Work function and density of states near the Fermi level of films with (11-20) faces

Calculations with PBE in SIESTA give the work function and density of states near the Fermi level for the 9 films with (11-20) faces in the table below. Before these calculations, the structures were relaxed with a different method, PBEsol.

\begin{tabular}{lrrrr}
\hline
crystal & crystal structure & film & work function (eV) & DOS within 0.2 eV of the Fermi level (states/eV per atom) \\
\hline
BaSi2(11-20) & P6/mmm & 10.2 Å & 2.73 & 0.321 \\
Sc4CdPb(11-20) & P-6m2 & 10.0 Å & 3.09 & 1.386 \\
VAl(11-20) & WC type & 6.8 Å & 3.71 & 1.058 \\
Ti(11-20) & P6/mmm & 6.8 Å & 3.75 & 1.822 \\
MnSb(11-20) & NiAs type & 6.0 Å & 4.15 & 0.644 \\
Al4CuRu(11-20) & R-3m & 8.2 Å & 4.19 & 0.467 \\
Nb2Al(11-20) & P6\_3/mmc & 7.0 Å & 4.26 & 0.925 \\
CoPd(11-20) & WC type & 9.3 Å & 4.26 & 1.223 \\
NiSe(11-20) & R3m & 4.9 Å & 4.70 & 0.762 \\
\hline
\end{tabular}

Knowing the density of states near the Fermi level of a crystal in this table tells us little about its work function.